For 10 crystals that contain carbon, the density, formation energy and volume per atom were calculated with r2SCAN in VASP 6.6.1 and are given in the table.

| crystal | density (g/cm³) | formation energy (eV/atom) | volume per atom (Å³) |
|---|---|---|---|
| HfNb5CN5 (P3m1) | 9.1 | -1.242 | 11.0 |
| Zr3Nb3C4 (P3m1) | 6.8 | -0.654 | 14.6 |
| Ta2NbVC2N2 (P3m1) | 10.9 | -0.801 | 10.6 |
| Ti8Al4CN3 (P-3m1) | 4.3 | -1.184 | 13.3 |
| Si5Ge3SnC3 (P3m1) | 4.5 | 0.274 | 15.7 |
| Si22SnC (P1) | 2.6 | 0.072 | 19.5 |
| HfTiC2 (P4/mmm) | 9.1 | -1.043 | 11.4 |
| Nb3GeSnC3 (Pmm2) | 6.3 | 0.328 | 16.8 |
| Zr2Hf2CN3 (P3m1) | 10.2 | -1.697 | 12.0 |
| Fe3GeC (Pm-3m) | 8.2 | 0.344 | 10.2 |

Volume per atom ranges from 10.2 Å³ for Fe3GeC to 19.5 Å³ for Si22SnC. Crystals with a higher density mostly have a smaller volume per atom.

Compare Zr2Hf2CN3 with Fe3GeC: density 10.2 g/cm³ against 8.2 g/cm³, volume per atom 12.0 Å³ against 10.2 Å³. The density of Zr2Hf2CN3 is higher, yet its volume per atom is larger. Although Zr2Hf2CN3 has the larger volume per atom, it is denser than Fe3GeC, since its atoms weigh more on average, 74.2 u against 50.4 u. The mean volume per atom is 17.3 Å³ among the 3 crystals that contain tin and 11.9 Å³ among the rest.